Results for germanium-doped crystals: change in volume per atom and density of states near the Fermi level

For each of 20 germanium-doped crystals, the table gives change in volume per atom and density of states near the Fermi level. Values are results of HSE06 calculations carried out with the unnamed plane-wave code.

```
crystal	crystal structure	defect	change in volume (%)	DOS within 0.4 eV of the Fermi level (states/eV per atom)
TiAl	P4/mmm	Ge-doped, cell of 32 atoms	-0.5	0.571
Co3Si	P6_3/mmc	Ge-doped, cell of 24 atoms	1.0	0.498
TiAl3	Cu3Au type	Ge-doped, cell of 32 atoms	0.0	0.450
GaMo2C	P6_3/mmc	Ge-doped, cell of 32 atoms	0.1	0.429
InTe	rock salt	Ge-doped, cell of 32 atoms	-0.7	0.384
SrGa2Au2	Cmme	Ge-doped, cell of 30 atoms	-0.1	0.348
HfNi2Si2	I4/mmm	Ge-doped, cell of 45 atoms	0.5	0.338
AuSnSb	P2_13	Ge-doped, cell of 24 atoms	-1.1	0.328
Pd5SnP	P4/mmm	Ge-doped, cell of 28 atoms	-1.0	0.318
Ti2GaN	P6_3/mmc	Ge-doped, cell of 32 atoms	-0.3	0.315
ScPd6Sb	P4/mmm	Ge-doped, cell of 32 atoms	-1.0	0.271
NiSi	P2_13	Ge-doped, cell of 32 atoms	0.9	0.253
Cu3Sn	P6_3/mmc	Ge-doped, cell of 24 atoms	-1.9	0.231
Al3Cu2	P-3m1	Ge-doped, cell of 30 atoms	1.0	0.228
YC2	I4/mmm	Ge-doped, cell of 24 atoms	3.3	0.227
BaCu6As2	P4/mmm	Ge-doped, cell of 36 atoms	0.2	0.201
RuO2	P4_2/mnm	Ge-doped, cell of 24 atoms	-0.9	0.201
NbN	WC type	Ge-doped, cell of 36 atoms	0.2	0.142
In8As5N3	I-4m2	Ge-doped, cell of 32 atoms	0.1	0.121
CuSn2Sb3	Cc	Ge-doped, cell of 36 atoms	-1.1	0.056
```

In this table the density of states near the Fermi level is highest for Ge-doped TiAl and lowest for Ge-doped CuSn2Sb3, with values of 0.571 states/eV per atom and 0.056 states/eV per atom. The change in volume per atom and the density of states near the Fermi level show no consistent trend with respect to each other here. The 3 crystals that contain titanium have a mean density of states near the Fermi level of 0.445 states/eV per atom. For the others the mean is 0.269 states/eV per atom.